Here we look at 13 crystals of space group Fm-3m. For each one, the table gives the volume per atom, formation energy and density of states near the Fermi level as calculated with PBE using GPAW.

| crystal | volume per atom (Å³) | formation energy (eV/atom) | DOS within 0.2 eV of the Fermi level (states/eV per atom) |
|---|---|---|---|
| RbKCu2F6 | 13.940 | -2.0507 | 0.36 |
| BaWF6 | 24.171 | -2.8653 | 1.80 |
| TiMoPb2O6 | 12.765 | -1.8821 | 0.39 |
| AlRu3 | 14.044 | -0.0331 | 0.92 |
| Ba2ZnOsO6 | 13.642 | -1.8910 | 0.47 |
| K2WCl6 | 27.302 | -1.3603 | 1.22 |
| GaPb3 | 29.208 | 0.0782 | 0.64 |
| Sr2RuSnO6 | 13.159 | -1.9115 | 0.44 |
| ZrNbF6 | 18.073 | -2.9890 | 1.07 |
| TlPb3 | 31.635 | 0.0291 | 0.62 |
| Li3Pt | 14.211 | -0.4035 | 0.32 |
| La2TiFeO6 | 12.405 | -2.7677 | 0.27 |
| La2TiGaS6 | 21.458 | -1.3076 | 0.60 |

One trend stands out: when the volume per atom is larger, the density of states near the Fermi level is in most cases higher too. Exceptions do occur, such as TlPb3 compared with BaWF6. With 31.635 Å³ against 24.171 Å³, TlPb3 has the larger volume per atom, but its density of states near the Fermi level (0.62 states/eV per atom) is lower than that of BaWF6 (1.80 states/eV per atom). On average, the volume per atom is 12.993 Å³ for the 4 crystals that contain oxygen and 21.560 Å³ for the remaining ones.